Here are 9 films with (11-20) faces. For each I give the ionisation energy and band gap as I calculated them at the HSEsol level with the unnamed code. All structures had been relaxed with r2SCAN first, and I used them as they were.

\begin{tabular}{lrrrr}
\hline
crystal & crystal structure & film & ionisation energy (eV) & band gap (eV) \\
\hline
Cs2O(11-20) & R-3m & 10.3 Å & 2.776 & 1.693 \\
Y2GaInN4(11-20) & R-3m & 6.7 Å & 4.098 & 1.579 \\
Si3Sn(11-20) & P3m1 & 8.0 Å, H-capped & 5.104 & 2.081 \\
In4CdSb4S(11-20) & R3m & 9.1 Å & 5.127 & 1.425 \\
Ga4SbAsP2(11-20) & R3m & 10.2 Å & 5.247 & 1.161 \\
NaCrS2(11-20) & R-3m & 7.1 Å & 5.277 & 1.455 \\
Ga2BSbAs2(11-20) & P3m1 & 7.8 Å & 5.322 & 1.272 \\
In5Sb2AsP2(11-20) & R3m & 4.4 Å & 5.508 & 2.040 \\
HgZnTe2(11-20) & R3m & 6.7 Å & 5.571 & 1.782 \\
\hline
\end{tabular}

HgZnTe2(11-20) comes out on top in ionisation energy at 5.571 eV, while Cs2O(11-20) sits at the bottom with 2.776 eV. As far as I can tell, knowing the band gap of a crystal in this set tells you little about its ionisation energy.